The outward shift of the neighbours, maximum shift of a host atom and defect formation energy listed here for 12 point defects in crystals that contain selenium are calculated values (MACE-MPA-0+D3(BJ), MACE).

```
crystal,crystal structure,defect,mean outward shift of neighbours (Å),max. shift of a host atom (Å),defect formation energy (eV)
WSeS,–,"S-on-Se antisite, sheet, cell of 36 atoms",0.0,0.042,-0.57
Ga4TeSeS2,–,"S-on-Se antisite, sheet, cell of 32 atoms",0.0,0.042,-0.24
In4Se3S,P3m1,"S-on-Se antisite (site 1 of 3), cell of 32 atoms",0.0,0.050,-0.22
SnSeS,P6_3mc,"S-on-Se antisite, +1.6% biaxial strain in the (0001) plane, cell of 24 atoms",0.0,0.038,-0.19
Mo4TeSe3S4,P3m1,"Se-on-S antisite (site 4 of 4), cell of 36 atoms",0.0,0.025,0.37
Ga3InSe3S,P3m1,"Se vacancy (site 1 of 3), cell of 31 atoms",-0.3,0.354,1.70
In4TeSeS2,P3m1,"In-on-Se antisite, cell of 32 atoms",-0.1,0.064,2.29
Cd2TeSe,R3m,"Te vacancy (site 2 of 2), cell of 31 atoms",-0.2,1.216,2.30
MgHgTeSe,R3m,"Mg vacancy, cell of 27 atoms",-0.1,0.366,2.74
Al2SeS,P-6m2,"Se vacancy, cell of 31 atoms",-0.3,0.340,2.95
MgZn2Se3,P3m1,"Mg vacancy, cell of 23 atoms",-0.2,0.214,4.06
Na2SeO4,Fddd,"Na-on-Se antisite, cell of 28 atoms",0.5,0.544,8.83
```

The highest defect formation energy belongs to the Na-on-Se antisite in Na2SeO4, at 8.83 eV, and the lowest defect formation energy to the S-on-Se antisite in WSeS, at -0.57 eV. A larger maximum shift of a host atom generally goes with a higher defect formation energy here, though not in every case.

An exception: the Te vacancy in Cd2TeSe has a larger maximum shift of a host atom than the Mg vacancy in MgZn2Se3 (1.216 Å against 0.214 Å), yet its defect formation energy is lower (2.30 eV against 4.06 eV). The same deviation occurs for the S-on-Se antisite in WSeS and the Se-on-S antisite in Mo4TeSe3S4. With 0.042 Å against 0.025 Å, the S-on-Se antisite in WSeS has the larger maximum shift of a host atom, yet its defect formation energy of -0.57 eV is lower than the 0.37 eV of the Se-on-S antisite in Mo4TeSe3S4. Crystals that contain sulfur (8 in the table) average 0.76 eV in defect formation energy, while the others average 4.48 eV.